### Point defects in crystals that contain indium: gap between filled and empty levels and maximum atomic spin moment

The calculations cover 14 point defects in crystals that contain indium. They were run with r2SCAN in the unnamed plane-wave code. The table collects the resulting gap between filled and empty levels and maximum atomic spin moment. The crystal structures were relaxed beforehand with PBE.

```
crystal      crystal structure                                      defect  gap between filled and empty levels (eV)  max. spin moment of an atom (μB)
Y2AlGa2InN6                 P1   N vacancy (site 4 of 6), cell of 35 atoms                                      0.44                             0.084
GaIn3O6                     R3                   N-doped, cell of 40 atoms                                      1.26                             0.644
AlInCu2O4                P-3m1                In vacancy, cell of 31 atoms                                      0.00                             0.244
AlGaIn2N4                   Pm                   C-doped, cell of 32 atoms                                      0.00                             0.277
AlGaIn2O6                P-6m2                In vacancy, cell of 39 atoms                                      0.00                             0.368
ScIn2N3                 Cmc2_1  In vacancy (site 1 of 2), cell of 23 atoms                                      0.34                             0.693
Al2InN3                 Cmc2_1                   C-doped, cell of 36 atoms                                      0.34                             0.360
InN                   wurtzite                In vacancy, cell of 35 atoms                                      0.00                             0.644
Sc4AlInN6                   C2                   C-doped, cell of 48 atoms                                      0.00                             0.291
YSc2In2N5                 Immm                                       4% Si                                      0.42                             0.239
In2SiGeO7                   Cm                  Hg-doped, cell of 44 atoms                                      0.26                             0.166
AlInO3                     R3m           In interstitial, cell of 36 atoms                                      0.29                             0.065
LuGaIn2O6                   R3                   N-doped, cell of 40 atoms                                      1.46                             0.644
In2PN                    P-4m2                In vacancy, cell of 31 atoms                                      0.00                             0.241
```

The maximum atomic spin moment is largest for the In vacancy in ScIn2N3 (0.693 μB). It is smallest for the In interstitial in AlInO3 (0.065 μB). The maximum atomic spin moment does not follow the gap between filled and empty levels in any clear way. Neither rises nor falls with the other.